Calculated volume per atom, band gap, density and effective electron mass for crystals that contain sulfur

Using VASP 6.6.1 and r2SCAN, we determined the volume per atom, band gap, density and effective electron mass of 8 crystals that contain sulfur. The table summarizes these results.

```json
[
  {"crystal": "Al4Cu4TeSe3S4", "structure": "P1", "volume per atom (Å³)": 20.553, "band gap (eV)": 1.735, "density (g/cm³)": 4.32, "electron mass (mₑ)": 0.227},
  {"crystal": "HfTiSn2S8", "structure": "C2/m", "volume per atom (Å³)": 22.674, "band gap (eV)": 0.505, "density (g/cm³)": 4.40, "electron mass (mₑ)": 0.262},
  {"crystal": "Mg3SeS2", "structure": "Cm", "volume per atom (Å³)": 23.725, "band gap (eV)": 3.682, "density (g/cm³)": 2.52, "electron mass (mₑ)": 0.259},
  {"crystal": "ZnCd3S4", "structure": "Pm", "volume per atom (Å³)": 23.875, "band gap (eV)": 1.738, "density (g/cm³)": 4.62, "electron mass (mₑ)": 0.165},
  {"crystal": "Zn6Te2Se3S", "structure": "P3m1", "volume per atom (Å³)": 24.082, "band gap (eV)": 0.917, "density (g/cm³)": 5.27, "electron mass (mₑ)": 0.145},
  {"crystal": "ZnIn4P4S", "structure": "R3m", "volume per atom (Å³)": 24.675, "band gap (eV)": 0.989, "density (g/cm³)": 4.58, "electron mass (mₑ)": 0.098},
  {"crystal": "CdHgS2", "structure": "Cm", "volume per atom (Å³)": 25.822, "band gap (eV)": 0.649, "density (g/cm³)": 6.06, "electron mass (mₑ)": 0.079},
  {"crystal": "CsCSN", "structure": "Pbcm", "volume per atom (Å³)": 26.904, "band gap (eV)": 4.544, "density (g/cm³)": 2.95, "electron mass (mₑ)": 1.009}
]
```

The effective electron mass ranged from 0.079 mₑ for CdHgS2 to 1.009 mₑ for CsCSN. Across the table, the density mostly decreased where the effective electron mass increased. One deviation concerned HfTiSn2S8 and Al4Cu4TeSe3S4. Although HfTiSn2S8 had the larger effective electron mass, with 0.262 mₑ against 0.227 mₑ, its density (4.40 g/cm³) was higher than that of Al4Cu4TeSe3S4 (4.32 g/cm³).